**Calculated formation energy and density of states near the Fermi level for crystals that contain tellurium**

What you see in the table are the formation energy and density of states near the Fermi level of 6 crystals that contain tellurium, calculated with r2SCAN using GPAW. We didn't compute the mean atomic mass. It is set by the formula of each crystal.

| crystal | structure | formation energy (eV/atom) | DOS within 0.2 eV of the Fermi level (states/eV per atom) | mean atomic mass (u) |
|---|---|---|---|---|
| Al2TeO2 | I4/mmm | -1.7916 | 0.25 | 42.7 |
| YTe | zinc blende | -1.1118 | 0.61 | 108.3 |
| CdAu2GeTe4 | Amm2 | -0.1155 | 0.39 | 136.2 |
| CuBiTe2 | R-3m | -0.0649 | 0.27 | 131.9 |
| Cd3SnTe2Se2 | Pmmm | -0.4541 | 0.15 | 108.6 |
| GaCuTe2 | R-3m | -0.1188 | 0.58 | 97.1 |

- The formation energy is highest for CuBiTe2 (-0.0649 eV/atom) and lowest for Al2TeO2 (-1.7916 eV/atom).
- If you sort by formation energy, the mean atomic mass tends to climb along with it. It is a tendency, not a strict rule.
- CuBiTe2 and CdAu2GeTe4 go against the trend. CuBiTe2 has the higher formation energy of the two (-0.0649 eV/atom versus -0.1155 eV/atom), but its mean atomic mass of 131.9 u is lower than the 136.2 u we get for CdAu2GeTe4.